Below are 10 point defects in crystals that contain antimony with their outward shift of the neighbours, maximum shift of a host atom and defect formation energy. We computed them with MACE-MPA-0, using MACE.

```
crystal      crystal structure                                                       defect  mean outward shift of neighbours (Å)  max. shift of a host atom (Å)  defect formation energy (eV)
Al4GaSb5                   R3m            Ga-on-Al antisite (site 2 of 4), cell of 40 atoms                                  0.00                          0.005                        −0.009
Ga4SbAsP2                  R3m                           P-on-As antisite, cell of 32 atoms                                 −0.06                          0.081                        −0.134
BiSbSe3                      –    Sb-on-Se antisite (next to 3 Sb), sheet, cell of 35 atoms                                 −0.08                          0.101                         0.872
GaIn3Sb2As2                R3m  As-on-In antisite (next to 3 As and 1 Sb), cell of 32 atoms                                 −0.05                          0.103                         1.274
Al3Sb2As                  Imm2                          Al-on-As antisite, cell of 30 atoms                                  0.08                          0.112                         2.207
AlInSbP                  P-4m2                          In-on-Sb antisite, cell of 32 atoms                                 −0.01                          0.115                         1.130
LaSb                 rock salt                                 Sb vacancy, cell of 31 atoms                                  0.12                          0.124                         2.664
SnBiSbTe4                    –                          Sb vacancy, sheet, cell of 27 atoms                                  0.01                          0.204                         0.982
Li3Sb               Cu3Au type                          Li-on-Sb antisite, cell of 32 atoms                                  0.29                          0.372                        −0.894
ScSb                 rock salt                          Sc-on-Sb antisite, cell of 32 atoms                                  0.11                          0.927                         5.471
```

In most cases, the crystal with the larger outward shift of the neighbours also has the larger maximum shift of a host atom. Not all crystals follow this. The Ga-on-Al antisite in Al4GaSb5 has a larger outward shift of the neighbours than the Sb-on-Se antisite in BiSbSe3, 0.00 Å against −0.08 Å. Its maximum shift of a host atom, 0.005 Å, is still smaller than the 0.101 Å of the Sb-on-Se antisite in BiSbSe3. The 3 crystals that contain gallium have a mean outward shift of the neighbours of −0.04 Å. For the others, the mean is 0.07 Å.